Films that contain ruthenium: mean nearest-neighbour distance and surface energy

For 8 films that contain ruthenium, the mean nearest-neighbour distance and surface energy were calculated with MACE-MPA-0, using MACE. The results are given in the following table.

```
crystal         crystal structure   film  mean nearest-neighbour distance (Å)  surface energy (J/m²)
TaAlRu2(110)               P4/mmm  6.6 Å                                2.650                  2.239
BaRu2As2(101)              I4/mmm  7.8 Å                                2.617                  1.105
Ti2CuRu(110)               P4/mmm  6.5 Å                                2.611                  1.933
TiRuGe(001)                P4/nmm  6.1 Å                                2.600                  1.204
Rh2Ru5(100)                  C2/m  4.4 Å                                2.558                  2.592
ZnCoRuGe(110)               F-43m  4.1 Å                                2.530                  1.333
Al2CoRu(110)              Heusler  6.2 Å                                2.504                  2.176
Al4CuRu(11-20)               R-3m  4.1 Å                                2.481                  1.159
```

No clear relation between the mean nearest-neighbour distance and the surface energy was evident in this table. With values of mean nearest-neighbour distance of 2.617 Å and 2.611 Å, BaRu2As2(101) and Ti2CuRu(110) were almost alike in this respect, yet their surface energy was clearly different: 1.105 J/m² for BaRu2As2(101) and 1.933 J/m² for Ti2CuRu(110). The highest surface energy in the table was found for Rh2Ru5(100) (2.592 J/m²), the lowest for BaRu2As2(101) (1.105 J/m²).